For each of 14 crystals that contain sodium, we calculated the minimum direct gap, Poisson's ratio and shear modulus with PBEsol, using GPAW 26.7.0.

```json
[
  {"crystal": "NaLiY2Se4 (C2/m)", "minimum direct gap (eV)": 1.767, "Poisson's ratio": 0.237, "shear modulus (GPa)": 28},
  {"crystal": "KNa2P (Heusler)", "minimum direct gap (eV)": 0.989, "Poisson's ratio": 0.251, "shear modulus (GPa)": 15},
  {"crystal": "Na2CdSnTe4 (I-42m)", "minimum direct gap (eV)": 0.362, "Poisson's ratio": 0.372, "shear modulus (GPa)": 7},
  {"crystal": "Na2BrCl (P4/mmm)", "minimum direct gap (eV)": 4.485, "Poisson's ratio": 0.260, "shear modulus (GPa)": 14},
  {"crystal": "RbK3Na4Te4 (P-43m)", "minimum direct gap (eV)": 2.035, "Poisson's ratio": 0.354, "shear modulus (GPa)": 5},
  {"crystal": "NaBeBi (P6_3/mmc)", "minimum direct gap (eV)": 0.806, "Poisson's ratio": 0.219, "shear modulus (GPa)": 22},
  {"crystal": "NaMgF3 (Pnma)", "minimum direct gap (eV)": 6.887, "Poisson's ratio": 0.256, "shear modulus (GPa)": 43},
  {"crystal": "NaLiGa2Te4 (I-4)", "minimum direct gap (eV)": 1.631, "Poisson's ratio": 0.368, "shear modulus (GPa)": 8},
  {"crystal": "NaPbI3 (cubic perovskite)", "minimum direct gap (eV)": 1.067, "Poisson's ratio": 0.339, "shear modulus (GPa)": 6},
  {"crystal": "NaSnP (P6_3mc)", "minimum direct gap (eV)": 1.216, "Poisson's ratio": 0.247, "shear modulus (GPa)": 20},
  {"crystal": "CsRbNaYCl6 (F-43m)", "minimum direct gap (eV)": 5.047, "Poisson's ratio": 0.279, "shear modulus (GPa)": 11},
  {"crystal": "NaBH4 (P4_2/nmc)", "minimum direct gap (eV)": 6.023, "Poisson's ratio": 0.270, "shear modulus (GPa)": 13},
  {"crystal": "NaMnAs (P4/nmm)", "minimum direct gap (eV)": 0.320, "Poisson's ratio": 0.218, "shear modulus (GPa)": 29},
  {"crystal": "NaIrS2 (P-3m1)", "minimum direct gap (eV)": 1.191, "Poisson's ratio": 0.280, "shear modulus (GPa)": 40}
]
```

Of all the crystals in the table, Na2CdSnTe4 has the highest Poisson's ratio (0.372) and NaMnAs has the lowest Poisson's ratio (0.218). In this set, a higher Poisson's ratio generally comes with a lower shear modulus, although the relation is not strict.

The rule does not hold for every pair. Although NaIrS2 has the higher Poisson's ratio (0.280, compared with 0.251 for KNa2P), its shear modulus of 40 GPa is higher than the 15 GPa of KNa2P. NaMgF3 and NaBeBi also go against the tendency: NaMgF3 has the higher Poisson's ratio (0.256 against 0.219), yet its shear modulus is higher than that of NaBeBi (43 GPa against 22 GPa). For the other crystals the mean Poisson's ratio is 0.260, whereas the 3 crystals that contain tellurium average 0.365. CsRbNaYCl6 and NaIrS2 have nearly the same Poisson's ratio (0.279 and 0.280), but their shear modulus differs clearly: 11 GPa against 40 GPa.